We calculated the densities of 10 crystals of space group P6_3/mmc that contain oxygen at the PET-OMat-S level with UPET 0.3.1. The values are listed in the table below. The mean atomic mass listed in the table is not a calculated quantity but follows directly from the chemical formula.

| crystal | mean atomic mass (u) | density (g/cm³) |
|---|---|---|
| LiO | 11.47 | 2.307 |
| Al11InO17 | 23.57 | 3.557 |
| ScGaO3 | 32.54 | 4.743 |
| BaMnO3 | 48.05 | 5.536 |
| LiNbO2 | 32.96 | 5.554 |
| YAgO2 | 57.19 | 5.656 |
| Ga2Cu4O7 | 38.89 | 5.715 |
| Ga2Cd4O7 | 53.93 | 6.250 |
| AlBiO3 | 56.79 | 7.173 |
| PbTiO3 | 60.61 | 7.775 |

The density ranges from 2.307 g/cm³ for LiO to 7.775 g/cm³ for PbTiO3. There is a broad tendency for the density to increase with the mean atomic mass: entries with a higher mean atomic mass mostly show a higher density. A comparison of YAgO2 and Ga2Cd4O7 runs against this tendency. YAgO2 has the higher mean atomic mass of the two (57.19 u against 53.93 u), while its density (5.656 g/cm³) is lower than that of Ga2Cd4O7 (6.250 g/cm³). That YAgO2 is less dense than Ga2Cd4O7 in spite of its heavier atoms is explained by the room these atoms occupy: the volume per atom of YAgO2 is 16.791 Å³, against 14.329 Å³. With density defined as mean atomic mass over volume per atom, this is sufficient to reverse the order.